What follows is a table of 7 crystals of space group Cm together with their mean nearest-neighbour distance, band gap and density of states near the Fermi level. The values are not measured but calculated, using PBEsol as implemented in Quantum ESPRESSO.

```
crystal   mean nearest-neighbour distance (Å)  band gap (eV)  DOS within 0.2 eV of the Fermi level (states/eV per atom)
TaWN2                                    2.01            0.0                                                        0.5
Si2GeC                                   2.02            0.0                                                        0.1
Ta3NbC5                                  2.15            0.0                                                        0.4
Ta2W3CN4                                 2.18            0.0                                                        0.3
SiPb2C                                   2.20            0.0                                                        0.4
Ta2NbN3                                  2.21            0.0                                                        0.1
Cu5TeS4                                  2.24            0.0                                                        0.7
```

As far as this set of crystals is concerned, the mean nearest-neighbour distance gives no clear indication of the density of states near the Fermi level.

With PBEsol, the calculated band gaps usually fall below the measured values.